## Table of crystals that contain bromine with shear modulus, longitudinal speed of sound and mean nearest-neighbour distance

6 crystals that contain bromine, each with its shear modulus, longitudinal speed of sound and mean nearest-neighbour distance. The numbers come from my r2SCAN calculations in VASP.

\begin{tabular}{lrrr}
\hline
crystal & shear modulus (GPa) & longitudinal speed of sound (km/s) & mean nearest-neighbour distance (Å) \\
\hline
Mg4AsBr3Cl2 (P-62m) & 12 & 4.1 & 2.56 \\
Li2IBr (P4/mmm) & 17 & 3.5 & 2.87 \\
CsRbCd2Br6 (Fm-3m) & 14 & 3.3 & 2.99 \\
CsCdBr3 (cubic perovskite) & 14 & 3.2 & 3.00 \\
ThBrN (P4/nmm) & 29 & 3.1 & 2.68 \\
CsGeI2Br (P4/mmm) & 13 & 3.0 & 3.11 \\
\hline
\end{tabular}

The mean nearest-neighbour distance ranges from 2.56 Å for Mg4AsBr3Cl2 to 3.11 Å for CsGeI2Br. A larger mean nearest-neighbour distance tends to go with a lower longitudinal speed of sound, though not in every case. Compare CsRbCd2Br6 and ThBrN. The mean nearest-neighbour distance of CsRbCd2Br6 is larger (2.99 Å against 2.68 Å), but its longitudinal speed of sound, 3.3 km/s, is higher than that of ThBrN, 3.1 km/s.